# Films with (100) faces: work function and density of states near the Fermi level

Below are calculated work function and density of states near the Fermi level for 18 films with (100) faces. Method: optB88-vdW, program: CP2K 2026.2. The geometries used here were relaxed with PBEsol first.

\begin{tabular}{lrrrr}
\hline
crystal & crystal structure & film & work function (eV) & DOS within 0.2 eV of the Fermi level (states/eV per atom) \\
\hline
La2CuO4(100) & I4/mmm & 4.0 Å & 4.65 & 0.223 \\
WMoSi4(100) & C2/m & 15.6 Å & 4.62 & 0.273 \\
In2Te(100) & C2/m & 12.9 Å & 4.53 & 0.350 \\
HfTi5N6(100) & C2/m & 13.6 Å & 3.44 & 0.422 \\
Ti5NbN6(100) & C2/m & 9.0 Å & 3.53 & 0.446 \\
Al4CuRu(100) & I422 & 11.9 Å & 4.35 & 0.488 \\
TaNbAsP(100) & Imm2 & 6.7 Å & 5.00 & 0.493 \\
PtSi(100) & Pnma & 5.6 Å & 5.35 & 0.543 \\
Pt2Ge3(100) & Pnma & 8.2 Å & 4.98 & 0.573 \\
CuSe2(100) & Pnnm & 9.9 Å & 5.14 & 0.583 \\
Hf2Ge3Sn(100) & – & 8 Å, Sn at the surface & 4.59 & 0.617 \\
TiGe2(100) & Fddd & 3.8 Å & 4.24 & 0.661 \\
HfGe2(100) & – & 8 Å, Ge at the surface & 4.71 & 0.680 \\
Hf2SiGe3(100) & – & 8 Å, Si at the surface & 4.73 & 0.704 \\
TiMoN(100) & I-4m2 & 8.4 Å & 3.83 & 0.730 \\
TiSi2(100) & Cmcm & 5.3 Å & 4.51 & 0.840 \\
ScSi(100) & Cmcm & 7.9 Å & 4.24 & 0.956 \\
La3Sc(100) & Imm2 & 3.6 Å & 2.81 & 2.725 \\
\hline
\end{tabular}

Of all the crystals here, La3Sc(100) has the smallest work function, 2.81 eV, and PtSi(100) the largest, 5.35 eV. Density of states near the Fermi level and work function don't follow each other in any obvious way here.